Density, net spin moment per atom and degree of spin polarisation near the Fermi level computed for crystals that contain cerium

Here are 10 crystals that contain cerium with their density, net spin moment per atom and degree of spin polarisation near the Fermi level. The values were calculated with PBEsol, using VASP. Only the mean atomic mass is not a calculated value here. It is taken from the formula of each crystal. Whether all of these crystals can be made is not something these calculations show. Some of them exist only on paper.

| crystal | structure | density (g/cm³) | net moment per atom (μB) | degree of spin polarisation (%) | mean atomic mass (u) |
|---|---|---|---|---|---|
| CeAu2Si2 | I4/mmm | 10.64 | 0.12 | 72 | 118 |
| CeNiAs | P6_3/mmc | 8.18 | 0.26 | 56 | 91 |
| CeLuMgGe2 | Cmmm | 7.40 | 0.10 | 62 | 97 |
| CeRuSi | P4/nmm | 7.78 | 0.11 | 42 | 90 |
| Ce2SbO2 | I4/mmm | 7.40 | 0.20 | 94 | 87 |
| CeZnSbO | P4/nmm | 7.27 | 0.25 | 96 | 86 |
| Ce2AlFeO6 | Fm-3m | 7.36 | 0.10 | 100 | 46 |
| LiCeBi | half-Heusler | 7.82 | 0.42 | 79 | 119 |
| Ba2CeCrS6 | P4/mmm | 4.39 | 0.27 | 49 | 66 |
| Ce2O3 | P-3m1 | 7.39 | 0.40 | 94 | 66 |

CeAu2Si2 has the highest density in the table, at 10.64 g/cm³. The lowest density belongs to Ba2CeCrS6, at 4.39 g/cm³. On the whole, the mean atomic mass goes up with the density: where the density is higher, the mean atomic mass is mostly higher too. An example that does not fit is CeRuSi, whose density of 7.78 g/cm³ is higher than the 7.40 g/cm³ of CeLuMgGe2, while its mean atomic mass, at 90 u, is lower than the 97 u of CeLuMgGe2. It may look odd that CeLuMgGe2 is less dense than CeRuSi when its atoms are heavier. The explanation is that they take up more room, 21.750 Å³ per atom against 19.157 Å³. Density is mean atomic mass over volume per atom, so the extra volume more than makes up for the extra mass. Ce2SbO2 and Ce2AlFeO6 have nearly the same density (7.40 g/cm³ and 7.36 g/cm³), but their mean atomic mass differs clearly: 87 u against 46 u.